Notes on maximum atomic spin moment, work function and density of states near the Fermi level of films with (11-20) faces

Below are the maximum atomic spin moment, work function and density of states near the Fermi level for 8 films with (11-20) faces. All values are my own calculations, done with PBE in SIESTA 5.4.2. Before these calculations I had relaxed all crystal structures with PBEsol.

\begin{tabular}{lrrrrr}
\hline
crystal & crystal structure & film & max. spin moment of an atom (μB) & work function (eV) & DOS within 0.2 eV of the Fermi level (states/eV per atom) \\
\hline
Sc2V(11-20) & P-6m2 & 4.7 Å & 1.9 & 2.8 & 1.47 \\
Co2Ni2Pt(11-20) & R3m & 3.9 Å & 2.0 & 4.3 & 1.37 \\
CoRh(11-20) & R-3m & 6.5 Å & 2.0 & 4.1 & 1.39 \\
CaMn2P2(11-20) & P-3m1 & 5.6 Å & 2.8 & 3.1 & 0.61 \\
FeNi(11-20) & R-3m & 3.7 Å & 3.0 & 3.8 & 1.20 \\
FePd(11-20) & R-3m & 5.3 Å & 3.1 & 4.2 & 0.86 \\
Cr3Te2Se(11-20) & P-6m2 & 5.7 Å & 4.3 & 4.1 & 0.35 \\
Mn2NiAuSb2(11-20) & R3m & 8.6 Å & 4.4 & 4.2 & 0.38 \\
\hline
\end{tabular}

Sorting by maximum atomic spin moment roughly reverses the order by density of states near the Fermi level, since larger maximum atomic spin moments tend to come with lower densities of states near the Fermi level. An exception is FeNi(11-20): its maximum atomic spin moment is larger than that of CaMn2P2(11-20) (3.0 μB against 2.8 μB), yet its density of states near the Fermi level is higher (1.20 states/eV per atom against 0.61 states/eV per atom). Of all entries, Mn2NiAuSb2(11-20) comes out with the largest maximum atomic spin moment (4.4 μB). The smallest maximum atomic spin moment is that of Sc2V(11-20), at 1.9 μB.